# Mean nearest-neighbour distance and band gap across crystals that contain calcium

We calculate the mean nearest-neighbour distance and band gap of 13 crystals that contain calcium with PW91, running SIESTA 5.4.2, and collect the results in this table. The mean atomic mass does not come from the calculations. It follows directly from the formula.

| crystal | structure | mean atomic mass (u) | mean nearest-neighbour distance (Å) | band gap (eV) |
|---|---|---|---|---|
| Ca3GeAs | Pm-3m | 54 | 2.9701 | 0.00 |
| CaGa2Se4 | I-4 | 71 | 2.5260 | 2.26 |
| CaPt5 | P6/mmm | 169 | 2.7669 | 0.00 |
| Ca3GeN | Pm-3m | 41 | 2.6082 | 0.00 |
| SrCaPb2O6 | P4/mmm | 64 | 2.3289 | 0.00 |
| SrCaTi2O6 | P4/mmm | 32 | 2.1160 | 1.82 |
| Ca2Sb | I4/mmm | 67 | 3.2140 | 0.00 |
| KCaI3 | P4/mbm | 92 | 3.2500 | 3.77 |
| Ca2LiInO4 | P4/mmm | 33 | 2.1634 | 0.00 |
| CaIn | CsCl type | 77 | 3.3605 | 0.00 |
| SrCa2Ga3Ge3H3 | R3 | 50 | 2.1241 | 0.63 |
| SrCaHfTiO6 | Pmm2 | 45 | 2.0546 | 2.76 |
| CaH2 | Pnma | 14 | 2.2845 | 3.04 |

The mean nearest-neighbour distance ranges from 2.0546 Å for SrCaHfTiO6 to 3.3605 Å for CaIn. The mean atomic mass and the mean nearest-neighbour distance tend to rise together: a higher mean atomic mass usually comes with a larger mean nearest-neighbour distance. The tendency does not hold for SrCaHfTiO6 and CaH2. Although SrCaHfTiO6 has a higher mean atomic mass (45 u, against 14 u for CaH2), its mean nearest-neighbour distance of 2.0546 Å is smaller than the 2.2845 Å of CaH2. The mean atomic mass of CaGa2Se4 (71 u) is higher than that of Ca3GeAs (54 u), and still the mean nearest-neighbour distance of CaGa2Se4, 2.5260 Å, is smaller than the 2.9701 Å of Ca3GeAs. This pair also runs against the tendency. These calculations do not show whether all of these crystals can be made, and some exist only on paper.